### A computational survey of formation energy, mean nearest-neighbour distance and density in crystals of space group Cm

The formation energy, mean nearest-neighbour distance and density of 9 crystals of space group Cm were determined by PET-OMat-S calculations in UPET 0.3.1 and are presented below.

| crystal | formation energy (eV/atom) | mean nearest-neighbour distance (Å) | density (g/cm³) |
|---|---|---|---|
| SnSeS | −0.3604 | 2.6534 | 4.88 |
| TaNbAs2P2 | −0.5194 | 2.5429 | 7.76 |
| Ge2Sb2S5 | −0.2091 | 2.4957 | 4.09 |
| SiGe8Sn | 0.0271 | 2.4848 | 4.90 |
| Si5GePb2 | 0.2949 | 2.4846 | 5.15 |
| AlGaAsP | −0.4551 | 2.4093 | 3.79 |
| TaNbC2 | −0.5852 | 2.2287 | 10.91 |
| GaB5As6 | 0.0602 | 2.1134 | 5.14 |
| Sc2AlB5N8 | −1.0011 | 1.5703 | 3.27 |

The present results reveal no clear association between formation energy and mean nearest-neighbour distance.